## Crystals that contain carbon: calculated shear modulus and formation energy

Using r2SCAN as implemented in the unnamed plane-wave code, we computed the shear modulus and formation energy of 10 crystals that contain carbon. The table below summarizes these values.

| crystal | shear modulus (GPa) | formation energy (eV/atom) |
|---|---|---|
| Nb4GeC3 (P-43m) | 14 | 0.0310 |
| Mg3InC (Pm-3m) | 43 | 0.0710 |
| Si6Ge2Sn3C (P3) | 56 | 0.2073 |
| TiSi2C3 (I-4m2) | 96 | −0.2343 |
| TiNbMoC2 (R3m) | 140 | −0.6378 |
| Ta6CN2 (P312) | 162 | −0.9401 |
| Hf2CN (P4/mmm) | 203 | −1.5850 |
| ZrTaC2 (P-3m1) | 206 | −0.9080 |
| Ti2VC2N (I4mm) | 212 | −1.1905 |
| HfTaC2 (P4/nmm) | 223 | −0.9503 |

As a rule, though not without exceptions, a higher formation energy goes along with a lower shear modulus in this set. Compare Si6Ge2Sn3C with Nb4GeC3. The formation energy is higher for Si6Ge2Sn3C (0.2073 eV/atom against 0.0310 eV/atom), but the shear modulus of Si6Ge2Sn3C is higher (56 GPa against 14 GPa). The values of the formation energy span from −1.5850 eV/atom, found for Hf2CN, to 0.2073 eV/atom, found for Si6Ge2Sn3C. The mean formation energy is −1.2385 eV/atom among the 3 crystals that contain nitrogen and −0.3459 eV/atom among the rest.